## Table of formation energy and volume per atom, crystals that contain molybdenum

Below are formation energy and volume per atom of 12 crystals that contain molybdenum. The values come from AM05 calculations run in SIESTA 5.4.2.

\begin{tabular}{lrr}
\hline
crystal & formation energy (eV/atom) & volume per atom (Å³) \\
\hline
MoSiC2 (P3m1) & 0.20 & 11.458 \\
Nb5Mo3 (R32) & 0.11 & 17.030 \\
Ti3Mo3C5 (Cm) & -0.63 & 10.828 \\
ZrHfTiMoSi8 (P2) & -0.65 & 14.614 \\
ZrMo5N6 (C2/m) & -0.72 & 10.218 \\
HfMoSi (Pnma) & -0.77 & 16.160 \\
Cs4MoS4 (P-43m) & -1.02 & 38.065 \\
W2MoO9 (P-3m1) & -2.05 & 13.793 \\
WMoO6 (P4/n) & -2.15 & 13.418 \\
Sr2NiMoO6 (Fm-3m) & -2.30 & 12.029 \\
TiNbWMoO8 (Pm) & -2.33 & 11.055 \\
HfTiWMoO8 (Pm) & -2.50 & 11.364 \\
\hline
\end{tabular}

The largest volume per atom in the table belongs to Cs4MoS4 (38.065 Å³), the smallest to ZrMo5N6 (10.218 Å³). In this set, volume per atom does not follow formation energy in any clear way.